Below are 15 crystals of space group R3m with their mean nearest-neighbour distances. The values come from calculations with PBEsol, run in ABINIT 10.8.3. The mean atomic mass is fixed by the formula. It is not an output of the calculations.

| crystal | mean atomic mass (u) | mean nearest-neighbour distance (Å) |
|---|---|---|
| HgCdSe2 | 118 | 2.6432 |
| SrZrAg2Sn2 | 105 | 2.7954 |
| GeSb2Te2Se2 | 104 | 2.8609 |
| CdSnSeS | 86 | 2.7947 |
| SrHfCO | 74 | 2.3364 |
| AlIn3P4 | 62 | 2.4726 |
| GaInN2 | 53 | 1.9949 |
| Si3Sn | 51 | 2.4105 |
| InAlN2 | 42 | 1.9741 |
| ScZnInO4 | 41 | 2.0380 |
| AlInO3 | 38 | 1.9377 |
| YAlO3 | 33 | 1.9275 |
| GaAlN2 | 31 | 1.9055 |
| MgAl3GaCdO8 | 30 | 1.9463 |
| ScZnAlO4 | 29 | 1.9221 |

Where the mean nearest-neighbour distance is larger, the mean atomic mass is mostly higher as well. Not every pair fits. For GeSb2Te2Se2 the mean nearest-neighbour distance is 2.8609 Å, for HgCdSe2 it is 2.6432 Å, so GeSb2Te2Se2 has the larger mean nearest-neighbour distance. Its mean atomic mass, 104 u, is still lower than that of HgCdSe2, 118 u.

MgAl3GaCdO8 and YAlO3 break the tendency too. MgAl3GaCdO8 has the larger mean nearest-neighbour distance, 1.9463 Å against 1.9275 Å. Yet its mean atomic mass is lower: 30 u against 33 u. GeSb2Te2Se2 has the largest mean nearest-neighbour distance in the table, 2.8609 Å. GaAlN2 has the smallest mean nearest-neighbour distance, 1.9055 Å.